For 6 crystals with the antifluorite structure, transverse speed of sound, density and lattice parameter a were calculated with WC in GPAW. The table sums up what came out.

\begin{tabular}{lrrr}
\hline
crystal & transverse speed of sound (km/s) & density (g/cm³) & a (Å) \\
\hline
Be2C & 9.68 & 2.4 & 4.33 \\
Mg2C & 5.73 & 2.5 & 5.43 \\
Mg2Si & 4.80 & 2.0 & 6.33 \\
Mg2Ge & 3.74 & 3.1 & 6.37 \\
Mg2Sn & 2.81 & 3.6 & 6.74 \\
Mg2Pb & 2.11 & 5.3 & 6.82 \\
\hline
\end{tabular}

- If you order the table by lattice parameter a, it is ordered by transverse speed of sound in reverse, without exception.
- The series Mg2C 5.73 km/s, Mg2Si 4.80 km/s, Mg2Ge 3.74 km/s, Mg2Sn 2.81 km/s, Mg2Pb 2.11 km/s swaps one element for the next one down its group, and the transverse speed of sound goes down each time.
- Of all the crystals listed, Be2C has the highest transverse speed of sound (9.68 km/s) and Mg2Pb the lowest (2.11 km/s).